### Calculated lattice parameter a and density for crystals of space group I-42d

The table below lists the lattice parameter a and density of 7 crystals of space group I-42d, calculated with PBEsol+D3 in SIESTA.

```
crystal	a (Å)	density (g/cm³)
ZnSnP2	5.600	4.623
SnS2	5.384	3.966
InCuSe2	5.719	5.864
AlCuTe2	5.970	5.410
AlCuSe2	5.534	4.892
GaAgTe2	6.238	6.134
CdSiAs2	5.875	5.112
```

Of all entries, GaAgTe2 has the largest lattice parameter a, at 6.238 Å, while SnS2 has the smallest lattice parameter a, at 5.384 Å. On the whole, lattice parameter a increases along with density: where the density is higher, the lattice parameter a is usually larger too. An exception is found for InCuSe2 and AlCuTe2: InCuSe2 has the higher density of the two (5.864 g/cm³ against 5.410 g/cm³), yet its lattice parameter a is smaller (5.719 Å against 5.970 Å).